This page gives calculated shear modulus and maximum zone-centre phonon frequency without LO shift for 17 crystals that contain selenium. The calculations were done in VASP at the PBEsol level.

| crystal | structure | shear modulus (GPa) | max. phonon at Γ, no LO shift (cm⁻¹) |
|---|---|---|---|
| NbSe | NiAs type | 84 | 243 |
| GaBiSeO6 | P312 | 68 | 669 |
| PtBiSe | P2_13 | 36 | 177 |
| MgPbSeS | P4/mmm | 35 | 163 |
| Zn5TeSeS3 | Imm2 | 30 | 311 |
| Zn3CdSeS3 | Pm | 27 | 330 |
| In2Cu2SeS3 | C2 | 25 | 310 |
| CdSnPbSe3 | P3m1 | 24 | 157 |
| Al2Se2S | Imm2 | 20 | 477 |
| InCuSe2 | P3m1 | 18 | 224 |
| BeCd3TeSe3 | P3m1 | 18 | 498 |
| Cd5Se4S | R3m | 16 | 274 |
| SiSe2 | I-42d | 15 | 443 |
| LiInCd2Se4 | I-42m | 14 | 337 |
| Ga4SeS3 | Pm | 12 | 377 |
| Na2Cd3Se4 | P-43m | 11 | 264 |
| RbCeSeO | Pmm2 | 11 | 330 |

The shear modulus and the maximum zone-centre phonon frequency without LO shift show no obvious trend against each other in this set.